We calculated the maximum zone-centre phonon frequency without LO shift and Young's modulus of 14 crystals of space group P4/mmm with SevenNet-l3i5 in SevenNet 0.13.0, and the results are listed below.

| crystal | max. phonon at Γ, no LO shift (cm⁻¹) | Young's modulus (GPa) |
|---|---|---|
| Ti3NbN4 | 556.4 | 312.2 |
| LiInO | 394.7 | 128.8 |
| Sr2Fe2O5 | 637.5 | 142.6 |
| TiVPb2O6 | 632.4 | 182.4 |
| Co9PdPt2 | 246.9 | 239.6 |
| Ba2HfReO6 | 582.0 | 201.0 |
| NbSe2F | 485.7 | 62.2 |
| NbV3 | 232.4 | 113.7 |
| Ba2HfPbO6 | 659.4 | 192.3 |
| TiAlCo2 | 293.8 | 159.8 |
| CoPtSi4 | 361.1 | 99.2 |
| LaSiB12 | 1236.2 | 126.4 |
| NiRuSi2 | 324.6 | 144.3 |
| Ca3MnO4 | 489.2 | 164.8 |

In this table, the maximum zone-centre phonon frequency without LO shift and the Young's modulus show no clear relation to each other. The maximum zone-centre phonon frequency without LO shift ranges from 232.4 cm⁻¹ for NbV3 up to 1236.2 cm⁻¹ for LaSiB12.